The table below lists the electron affinity, ionisation energy and band gap of 11 films with (100) faces. All values were calculated with revTPSS in VASP. The atomic positions and cell shapes came from an earlier relaxation with PBE.

```
crystal          crystal structure                     film  electron affinity (eV)  ionisation energy (eV)  band gap (eV)
Al2SbAs(100)                 P-4m2                   10.6 Å                     4.5                   4.946          0.469
MgZnO2(100)                   Pmmn                    7.6 Å                     4.2                   4.790          0.557
Al3As2N(100)                 I-4m2                    7.5 Å                     4.2                   4.745          0.576
HfGeO4(100)                   Cmmm                    9.8 Å                     7.0                   7.703          0.681
AlIn2N3(100)                     –  10 Å, In at the surface                     4.3                   5.142          0.814
CsAuBr3(100)                I4/mmm                   15.9 Å                     5.1                   6.257          1.154
GeSe2(100)                    Fdd2                   12.7 Å                     4.2                   5.491          1.268
AlInSbN3(100)                    –  10 Å, Sb at the surface                     3.2                   5.067          1.868
AlBiO3(100)                   C2/m                   11.8 Å                     3.4                   5.908          2.522
ZrO2(100)                 P4_2/nmc                   16.3 Å                     2.1                   5.641          3.538
BaSrZrHfO6(100)                I-4                    8.8 Å                     2.0                   5.745          3.762
```

- When the crystals were compared, those with a larger band gap mostly had a smaller electron affinity.
- This did not hold for CsAuBr3(100) and MgZnO2(100). The band gap of CsAuBr3(100) was larger, 1.154 eV against 0.557 eV, yet its electron affinity was larger, 5.1 eV against 4.2 eV.
- Splitting the table into the 5 crystals that contain oxygen and the rest gave a mean band gap of 2.212 eV for the first group and 1.025 eV for the second.
- Of all the crystals in the table, BaSrZrHfO6(100) had the largest band gap (3.762 eV), and Al2SbAs(100) had the smallest band gap (0.469 eV).